Below are 9 crystals that contain niobium. Their densities come from r2SCAN calculations run in VASP. Unlike the other columns, the mean atomic mass comes from the formula, not from the calculations.

```
crystal             mean atomic mass (u)  density (g/cm³)
Nb2CN (Imma)                       52.96            7.963
Nb3Ru3CN5 (P4mm)                   55.33            8.712
BaNb2PbO6 (I4/mmm)                 62.63            7.664
ZrNbPb2O6 (P4mm)                   69.45            8.109
YNbV5Sn6 (Cmm2)                    88.37            7.735
Ta8NbWC10 (P2/m)                   92.22           13.824
TaNbCo3Ru3 (P-4m2)                 94.23           11.853
Nb2WMo2 (R-3m)                    112.31           11.258
NbBiTe4 (Imma)                    135.38            6.487
```

No crystal here has a density above that of Ta8NbWC10, which is 13.824 g/cm³, and none has one below that of NbBiTe4, which is 6.487 g/cm³. There is no clear connection here between the density and the mean atomic mass.